The following table gives calculated values for 10 films with (100) faces: the work function and mean nearest-neighbour distance, obtained with r2SCAN in VASP 6.6.1.

| crystal | crystal structure | film | work function (eV) | mean nearest-neighbour distance (Å) |
|---|---|---|---|---|
| CrO2(100) | P4_2/mnm | 8.8 Å | 6.6 | 1.842 |
| NiCu5(100) | C2/m | 6.1 Å | 4.9 | 2.480 |
| TaAs2(100) | C2/m | 8.1 Å | 4.8 | 2.608 |
| WMo5(100) | C2/m | 7.7 Å | 4.2 | 2.583 |
| LaIrGe3(100) | I4mm | 8.8 Å | 4.2 | 2.584 |
| SrCu2Sb2(100) | P4/nmm | 6.8 Å | 4.1 | 2.753 |
| Cd(100) | I4/mmm | 13.4 Å | 3.9 | 2.917 |
| TiNbO4(100) | I-4m2 | 5.9 Å | 3.4 | 1.902 |
| ZrTiN(100) | Pmn2_1 | 4.7 Å | 3.4 | 2.021 |
| Nb2C(100) | Pnma | 21.7 Å | 3.2 | 2.163 |

In this table, the work function and the mean nearest-neighbour distance show no clear relation to each other. No crystal in the table has a mean nearest-neighbour distance above that of Cd(100), which is 2.917 Å, and none has one below that of CrO2(100), which is 1.842 Å.